### Calculated density of states near the Fermi level, work function, mean nearest-neighbour distance and surface energy of films that contain silicon

Calculations with PBE in SIESTA gave the density of states near the Fermi level, work function, mean nearest-neighbour distance and surface energy of 11 films that contain silicon. The table shows the results.

```
crystal            crystal structure    film  DOS within 0.2 eV of the Fermi level (states/eV per atom)  work function (eV)  mean nearest-neighbour distance (Å)  surface energy (J/m²)
NiSi(001)                      P2_13   6.7 Å                                                        0.4                 4.5                                 2.33                    1.1
BaSi(001)                       Cmcm   8.3 Å                                                        0.9                 2.1                                 2.90                    0.6
NiIrSi2(100)                  Pmn2_1   7.0 Å                                                        0.5                 4.6                                 2.32                    2.2
Ti2SiGe3(100)                     C2   8.6 Å                                                        0.6                 4.1                                 2.59                    1.4
HfNi2Si2(100)                 I4/mmm   7.4 Å                                                        0.9                 4.4                                 2.37                    2.4
HgRu2Si(110)                  P4/mmm   4.1 Å                                                        1.8                 4.3                                 2.58                    1.9
CaAlSi(11-20)                  P-6m2  12.6 Å                                                        0.4                 3.9                                 2.71                    1.0
Ni2SiGe(010)                  P2_1/m   8.5 Å                                                        0.4                 4.5                                 2.30                    1.7
PdPtSi2(100)                  Pmn2_1   3.6 Å                                                        0.6                 4.9                                 2.45                    1.3
TiSi(001)                       Pnma   7.5 Å                                                        1.1                 3.8                                 2.47                    2.5
CoNiSi2Ge2(11-20)                R3m   5.8 Å                                                        0.7                 4.6                                 2.37                    1.3
```

In this table, the work function of PdPtSi2(100) is the largest, at 4.9 eV. That of BaSi(001) is the smallest, at 2.1 eV. There is an inverse trend between the mean nearest-neighbour distance and the work function. Crystals with a larger mean nearest-neighbour distance mostly show a smaller work function. An exception is PdPtSi2(100). Its mean nearest-neighbour distance of 2.45 Å is larger than the 2.30 Å of Ni2SiGe(010). Its work function of 4.9 eV is larger than the 4.5 eV of Ni2SiGe(010).